This table holds calculated effective hole mass, volume per atom and band gap for 7 crystals that contain carbon. The calculations used WC and were run in SIESTA 5.4.2.

```
crystal  structure  hole mass (mₑ)  volume per atom (Å³)  band gap (eV)
TiSiC2        P3m1             0.3                  11.7           1.06
ZrSiC2        P3m1             0.4                  13.4           0.85
ZrSiC2      P6_3mc             0.8                  13.3           0.80
HfSiC2        P3m1             0.9                  13.1           1.19
ZnCO3         R-3c             1.7                   9.3           3.76
SnC2O6          C2             2.3                   9.8           2.38
CaCO3         R-3c             2.4                  12.2           4.98
```

The band gap and the effective hole mass tend to move together in this set: crystals with a larger band gap usually have a larger effective hole mass. The tendency does not hold for TiSiC2 and ZrSiC2 (P6_3mc). With 1.06 eV against 0.80 eV, TiSiC2 has the larger band gap, but its effective hole mass, 0.3 mₑ, is smaller than that of ZrSiC2 (P6_3mc), 0.8 mₑ. The mean effective hole mass is 2.1 mₑ for the 3 crystals that contain oxygen and 0.6 mₑ for all other crystals in the table. Of the crystals in the table, CaCO3 has the largest effective hole mass, at 2.4 mₑ, and TiSiC2 has the smallest effective hole mass, at 0.3 mₑ.

Band gaps calculated with WC are usually smaller than measured ones.